Minimum direct gap, mean nearest-neighbour distance, surface energy and ionisation energy of films that contain sodium

Calculated values of minimum direct gap, mean nearest-neighbour distance, surface energy and ionisation energy for 8 films that contain sodium follow. All runs used PBEsol in the unnamed plane-wave code.

| crystal | crystal structure | film | minimum direct gap (eV) | mean nearest-neighbour distance (Å) | surface energy (J/m²) | ionisation energy (eV) |
|---|---|---|---|---|---|---|
| NaSb(001) | P2_1/c | 16.4 Å | 0.8 | 3.028 | 0.233 | 3.436 |
| NaAuSe(11-20) | P6_3/mmc | 6.6 Å | 1.2 | 2.607 | 0.324 | 5.146 |
| KNaSe(110) | half-Heusler | 5.2 Å | 2.1 | 2.950 | 0.207 | 3.701 |
| Na2Ag3Cl5(010) | C2/m | 3.9 Å | 2.8 | 2.474 | 0.210 | 5.677 |
| NaTaO3(11-20) | R3c | 11.0 Å | 3.0 | 1.981 | 1.155 | 6.545 |
| Na2Be2O3(001) | P2_1/c | 7.4 Å | 3.1 | 1.775 | 0.843 | 4.675 |
| NaPN2(110) | I-42d | 10.5 Å | 3.2 | 1.804 | 1.537 | 5.224 |
| K2Na3Cl5(100) | I4/mmm | 8.4 Å | 4.3 | 2.812 | 0.248 | 6.037 |

Crystals with a larger mean nearest-neighbour distance mostly have a lower surface energy. Compare K2Na3Cl5(100) and Na2Ag3Cl5(010): the mean nearest-neighbour distance is 2.812 Å against 2.474 Å, the surface energy 0.248 J/m² against 0.210 J/m², so K2Na3Cl5(100) combines a larger mean nearest-neighbour distance with a surface energy that is higher. The surface energy is highest for NaPN2(110) (1.537 J/m²) and lowest for KNaSe(110) (0.207 J/m²).